### Computed formation energy and mean nearest-neighbour distance for crystals that contain gallium

Below are 19 crystals that contain gallium. For each one the table gives the formation energy and mean nearest-neighbour distance, as calculated with PBEsol in VASP 6.6.1.

| crystal | formation energy (eV/atom) | mean nearest-neighbour distance (Å) |
|---|---|---|
| LaGa2BiO6 (P-3m1) | -2.103 | 2.0123 |
| GaInBi2O6 (P-6m2) | -1.467 | 2.0918 |
| Al4GaInN6 (P3m1) | -1.060 | 1.9142 |
| Mg4Ga2Ag2Se3S5 (P1) | -0.909 | 2.3707 |
| ScTaGa2Ni2 (Pmc2_1) | -0.501 | 2.4906 |
| MgGa2SnN4 (Pm) | -0.488 | 1.9632 |
| AlGa3P4 (Cm) | -0.438 | 2.3562 |
| AlGaAsP (Pm) | -0.421 | 2.3921 |
| AlGa2As2P (Imm2) | -0.387 | 2.3926 |
| Al2Ga3Sb2N3 (R3m) | -0.343 | 2.0865 |
| MnGaSe2I (P2/m) | -0.216 | 2.5705 |
| GaInAs2 (P3m1) | -0.215 | 2.5030 |
| AlGa2As2N (I-4m2) | -0.192 | 2.2467 |
| GaIn5As6 (P3m1) | -0.191 | 2.5886 |
| Al2Ga5Sb4P3 (R3m) | -0.191 | 2.4751 |
| Ga2InSb3 (I-4m2) | -0.089 | 2.6858 |
| Mg3GaP (Pm-3m) | -0.015 | 2.6224 |
| Ga3Ag (Cmmm) | 0.011 | 2.8705 |
| Cr3GaFe3Bi (Pm) | 0.296 | 2.4725 |

The table spans mean nearest-neighbour distance values from 1.9142 Å for Al4GaInN6 up to 2.8705 Å for Ga3Ag. On the whole, mean nearest-neighbour distance and formation energy go together here: where the mean nearest-neighbour distance is larger, the formation energy is usually higher too. Exceptions exist. For ScTaGa2Ni2, the mean nearest-neighbour distance is 2.4906 Å and the formation energy -0.501 eV/atom, for AlGa2As2N they are 2.2467 Å and -0.192 eV/atom, so the mean nearest-neighbour distance of ScTaGa2Ni2 is larger while its formation energy is lower. The same happens with GaIn5As6 and Cr3GaFe3Bi: GaIn5As6 has a larger mean nearest-neighbour distance than Cr3GaFe3Bi (2.5886 Å vs. 2.4725 Å) but a lower formation energy (-0.191 eV/atom vs. 0.296 eV/atom). The mean nearest-neighbour distance of GaInBi2O6 is 2.0918 Å, almost the same as the 2.0865 Å of Al2Ga3Sb2N3. Their formation energy values are clearly apart, though, at -1.467 eV/atom and -0.343 eV/atom.